The values in the table below are the Young's modulus and bulk modulus of 8 crystals of space group C2/c that contain germanium, calculated with MACE-MPA-0 using MACE.

| crystal | Young's modulus (GPa) | bulk modulus (GPa) |
|---|---|---|
| GeSnO3 | 77 | 53.4 |
| Ga2GeO5 | 154 | 144.9 |
| CoNiRuGe6 | 89 | 124.4 |
| Cu2GeO2 | 61 | 56.6 |
| Sc2GeO5 | 160 | 137.3 |
| SiGe2SnO8 | 320 | 212.9 |
| Au2GeO2 | 47 | 56.3 |
| Ga2Ge2O7 | 123 | 88.9 |

The Young's modulus and the bulk modulus broadly go together here, so that a higher Young's modulus usually comes with a higher bulk modulus. Not every pair fits, though. GeSnO3 has a Young's modulus of 77 GPa and Cu2GeO2 one of 61 GPa, so GeSnO3 is the one with the higher Young's modulus, and still its bulk modulus of 53.4 GPa is lower than the 56.6 GPa of Cu2GeO2. Of all the crystals in the table, SiGe2SnO8 has the highest Young's modulus, at 320 GPa, while Au2GeO2 has the lowest, at 47 GPa.